Calculated transverse speed of sound, Young's modulus and elastic constant C12 for crystals that contain iodine

The table lists transverse speed of sound, Young's modulus and elastic constant C12 for 13 crystals that contain iodine, calculated at the PET-MAD-S 1.6 level with UPET.

| crystal | structure | transverse speed of sound (km/s) | Young's modulus (GPa) | C12 (GPa) |
|---|---|---|---|---|
| Cs2IF | P4/mbm | 1.23 | 16 | 7.71 |
| Zr2Ge2PI | P4mm | 2.46 | 89 | 52.25 |
| RbPbI3 | cubic perovskite | 1.22 | 17 | 5.52 |
| KTlI2 | P-3m1 | 1.10 | 15 | 10.54 |
| KAgI2 | P-3m1 | 1.23 | 19 | 16.23 |
| Cs2CdPbI6 | Fm-3m | 1.25 | 20 | 10.71 |
| Na2CuSbI6 | P4/m | 1.22 | 19 | 22.38 |
| CsI | CsCl type | 1.35 | 20 | 5.35 |
| CuI | zinc blende | 1.65 | 43 | 40.48 |
| LiI | rock salt | 1.91 | 36 | 12.48 |
| NaCuICl | P4/mmm | 1.86 | 39 | 37.74 |
| CsKICl | R3m | 1.45 | 17 | 7.52 |
| Cs2SnI6 | Fm-3m | 0.98 | 12 | 8.73 |

Zr2Ge2PI has the highest Young's modulus in the table (89 GPa), and Cs2SnI6 has the lowest Young's modulus (12 GPa). As a rule, though not strictly, transverse speeds of sound and Young's moduli rise together in this table. Cs2IF and Na2CuSbI6 go against this tendency: Cs2IF has the higher transverse speed of sound (1.23 km/s against 1.22 km/s), yet its Young's modulus is lower (16 GPa against 19 GPa). Another counterexample comes from LiI, whose transverse speed of sound (1.91 km/s) is higher than that of CuI (1.65 km/s). Its Young's modulus, however, is lower, at 36 GPa versus 43 GPa for CuI. Calculations of this kind do not show whether all of these crystals can be made. Some of them exist only on paper.